# Computed mean nearest-neighbour distance and density for a set of crystals of space group Pmm2

This table contains 11 crystals of space group Pmm2. Their mean nearest-neighbour distance and density were not taken from experiment but calculated with PBEsol in GPAW 26.7.0. The mean atomic mass listed in the table follows from the formula of each crystal rather than from the computed results.

```json
[
  {"crystal": "In2Ag3Au3", "mean nearest-neighbour distance (Å)": 2.869, "mean atomic mass (u)": 143, "density (g/cm³)": 13.1},
  {"crystal": "SnPbSeS", "mean nearest-neighbour distance (Å)": 2.856, "mean atomic mass (u)": 109, "density (g/cm³)": 6.9},
  {"crystal": "Ag3As", "mean nearest-neighbour distance (Å)": 2.861, "mean atomic mass (u)": 100, "density (g/cm³)": 9.7},
  {"crystal": "Nb3Zn", "mean nearest-neighbour distance (Å)": 2.649, "mean atomic mass (u)": 86, "density (g/cm³)": 8.5},
  {"crystal": "AlBiAsP", "mean nearest-neighbour distance (Å)": 2.500, "mean atomic mass (u)": 85, "density (g/cm³)": 5.2},
  {"crystal": "Si2Ge3Sn3", "mean nearest-neighbour distance (Å)": 2.539, "mean atomic mass (u)": 79, "density (g/cm³)": 5.0},
  {"crystal": "ZrHf2TiSi4", "mean nearest-neighbour distance (Å)": 2.667, "mean atomic mass (u)": 76, "density (g/cm³)": 7.6},
  {"crystal": "MgZnSeS", "mean nearest-neighbour distance (Å)": 2.399, "mean atomic mass (u)": 50, "density (g/cm³)": 3.7},
  {"crystal": "Ti2NbVSi4", "mean nearest-neighbour distance (Å)": 2.552, "mean atomic mass (u)": 44, "density (g/cm³)": 5.1},
  {"crystal": "CoNiSi2", "mean nearest-neighbour distance (Å)": 2.343, "mean atomic mass (u)": 43, "density (g/cm³)": 6.5},
  {"crystal": "Ti3NbSi8", "mean nearest-neighbour distance (Å)": 2.499, "mean atomic mass (u)": 38, "density (g/cm³)": 4.5}
]
```

The density ranges from 3.7 g/cm³ for MgZnSeS to 13.1 g/cm³ for In2Ag3Au3. In general, a larger mean nearest-neighbour distance goes with a higher density in this table, although the relation does not hold for every pair. Against this tendency, the density of Si2Ge3Sn3 (5.0 g/cm³) is lower than that of CoNiSi2 (6.5 g/cm³), even though the mean nearest-neighbour distance of Si2Ge3Sn3 (2.539 Å) is larger than that of CoNiSi2 (2.343 Å). Although the mean nearest-neighbour distance is almost equal for In2Ag3Au3 and SnPbSeS, at 2.869 Å and 2.856 Å, the density differs markedly: 13.1 g/cm³ for In2Ag3Au3 against 6.9 g/cm³ for SnPbSeS.

These calculations give no indication of whether every crystal listed can be made. Some of the crystals exist only on paper.